**Crystals that contain silicon: net spin moments per atom**

The table covers 14 crystals that contain silicon. Its columns give the net spin moments per atom, computed with TPSS in VASP. The structures were relaxed beforehand with PBEsol. Unlike the other values, the mean atomic mass is simply worked out from the formula.

\begin{tabular}{lrrr}
\hline
crystal & structure & net moment per atom (μB) & mean atomic mass (u) \\
\hline
CdCoIrSi & P4mm & 0.13 & 97.9 \\
HfVCoSi2 & I-4m2 & 0.37 & 68.9 \\
CoRuSiGe & Pmn2\_1 & 0.12 & 65.2 \\
ZrFe6SiGe5 & P-6m2 & 0.65 & 62.9 \\
ZrFe6Si3Ge3 & P3m1 & 0.61 & 56.0 \\
Co2Ni2SiGe & P3m1 & 0.11 & 56.0 \\
FeSiGe & Fmmm & 0.00 & 52.2 \\
Co3RuSi4 & R3 & 0.13 & 48.8 \\
ZrFe6Si6 & P6/mmm & 0.59 & 45.8 \\
FeCo3Si4 & R3 & 0.13 & 43.1 \\
CoCu2SiS4 & I-42m & 0.00 & 42.8 \\
MnSi & P2\_13 & 0.49 & 41.5 \\
TiSi2SnC2 & P3m1 & 0.06 & 41.1 \\
MnFe4SiB2 & I4/mcm & 1.06 & 41.0 \\
\hline
\end{tabular}

Compare TiSi2SnC2 and MnFe4SiB2. The mean atomic mass is nearly equal, 41.1 u against 41.0 u, but the net spin moment per atom is not: 0.06 μB for TiSi2SnC2, 1.06 μB for MnFe4SiB2. Do not look for a pattern between mean atomic mass and net spin moment per atom here. The table shows none. 3 crystals in the table contain zirconium. Their mean net spin moment per atom is 0.62 μB. The rest average 0.24 μB.